Data for crystals that contain aluminium: Fermi velocity and density of states near the Fermi level

Below are 8 crystals that contain aluminium with their Fermi velocity and density of states near the Fermi level. All values are calculated, with PBEsol in VASP.

| crystal | mean Fermi velocity (×10⁵ m/s) | DOS within 0.2 eV of the Fermi level (states/eV per atom) |
|---|---|---|
| AlCo2Pt (Pmmm) | 2.3 | 1.2 |
| ZrAl (CsCl type) | 3.4 | 1.1 |
| AlFe2Si (Heusler) | 3.2 | 0.8 |
| TaAl2Co (P4/mmm) | 3.7 | 0.7 |
| Nb2AlCu (Pmmm) | 3.9 | 0.7 |
| Al2PCl (R-3m) | 6.0 | 0.4 |
| Al2Ir (P4/mmm) | 8.5 | 0.3 |
| AlWN2 (P-3m1) | 7.3 | 0.2 |

- Where the Fermi velocity is higher, the density of states near the Fermi level tends to be lower.
- The tendency does not hold for ZrAl and AlFe2Si. The Fermi velocity of ZrAl is higher (3.4 ×10⁵ m/s against 3.2 ×10⁵ m/s), but its density of states near the Fermi level (1.1 states/eV per atom) is higher than that of AlFe2Si (0.8 states/eV per atom).
- In this table the highest density of states near the Fermi level belongs to AlCo2Pt, with 1.2 states/eV per atom, and the lowest density of states near the Fermi level to AlWN2, with 0.2 states/eV per atom.